For 19 crystals that contain hafnium, we calculated the minimum optical phonon frequency, bulk modulus and maximum zone-centre phonon frequency without LO shift with MACE-MPA-0, using MACE 0.3.16, and gathered the results in the table.

| crystal | structure | min. optical phonon at Γ (cm⁻¹) | bulk modulus (GPa) | max. phonon at Γ, no LO shift (cm⁻¹) |
|---|---|---|---|---|
| HfSn3Te8 | R-3m | 25.36 | 22 | 146.4 |
| HfWTe2Se2 | P2/m | −46.79 | 26 | 192.5 |
| HfVSe4 | Pc | 48.92 | 43 | 202.4 |
| Hf3Ti3Al2Au | Amm2 | 57.49 | 124 | 283.7 |
| Hf4SeS7 | R3m | 45.14 | 41 | 324.2 |
| Zr2HfTiSi4 | Pm | 111.72 | 156 | 366.1 |
| HfMnSi | P6_3/mmc | −95.82 | 129 | 371.3 |
| Hf5Si4N | R-3m | 57.85 | 142 | 391.1 |
| HfVSiC | R3m | 129.64 | 134 | 482.9 |
| Hf3MoN2 | Amm2 | 40.56 | 226 | 500.4 |
| HfNbCrN3 | P3m1 | 94.24 | 266 | 503.2 |
| ZrHf2TiN4 | C2/m | 95.57 | 261 | 511.1 |
| ZrHfNbN3 | P2_1/m | 90.28 | 266 | 545.8 |
| HfO2 | I4_1/amd | 98.40 | 165 | 568.1 |
| HfP2S6 | Fdd2 | 26.44 | 10 | 592.6 |
| HfVWC2 | R3m | 86.18 | 260 | 619.8 |
| Zr2HfTaN4 | P-6m2 | 86.40 | 277 | 623.2 |
| HfTa2MoC4 | R3m | 70.12 | 344 | 671.6 |
| BaSrHfSnO6 | P4_2/mmc | −124.11 | 145 | 760.7 |

Crystals with a higher bulk modulus tend to have a higher maximum zone-centre phonon frequency without LO shift as well, though not in every case. Not every crystal fits. Zr2HfTiSi4 has a bulk modulus of 156 GPa and HfP2S6 one of 10 GPa, so the bulk modulus of Zr2HfTiSi4 is higher. Yet the maximum zone-centre phonon frequency without LO shift of Zr2HfTiSi4 is lower: 366.1 cm⁻¹ against 592.6 cm⁻¹. Split the table in two. The 3 crystals that contain selenium average 37 GPa in bulk modulus, the others 183 GPa. Of all the crystals here, HfTa2MoC4 has the highest bulk modulus (344 GPa) and HfP2S6 the lowest (10 GPa).

Some entries in this phonon table carry a minus sign. These are imaginary frequencies, written as negative values, and they tell us that the structure is not stable in this form. Calculations like these cannot tell us whether all of these crystals can actually be made, and some of them exist only on paper.